Listed here are minimum direct gaps for 7 crystals that contain silicon. They were obtained from calculations with Quantum ESPRESSO 7.5 at the PBE level. The mean atomic mass requires no calculation beyond the formula of each crystal.

| crystal | structure | mean atomic mass (u) | minimum direct gap (eV) |
|---|---|---|---|
| SiSn | P6_3/mmc | 73.4 | 0.2 |
| Mg6SiGe2 | Immm | 35.5 | 0.4 |
| ZrSiO4 | Pmma | 30.6 | 4.2 |
| ZnSiN2 | P3m1 | 30.4 | 0.7 |
| SiO2 | P3_121 | 20.0 | 6.0 |
| SiO2 | Pbcn | 20.0 | 5.3 |
| SiC2N4 | Cc | 15.4 | 1.7 |

There is a tendency for the mean atomic mass to be lower in crystals whose minimum direct gap is larger, with some exceptions. A counterexample is SiO2 (P3_121) against SiC2N4: its minimum direct gap is larger (6.0 eV against 1.7 eV), but its mean atomic mass of 20.0 u is higher than the 15.4 u of SiC2N4.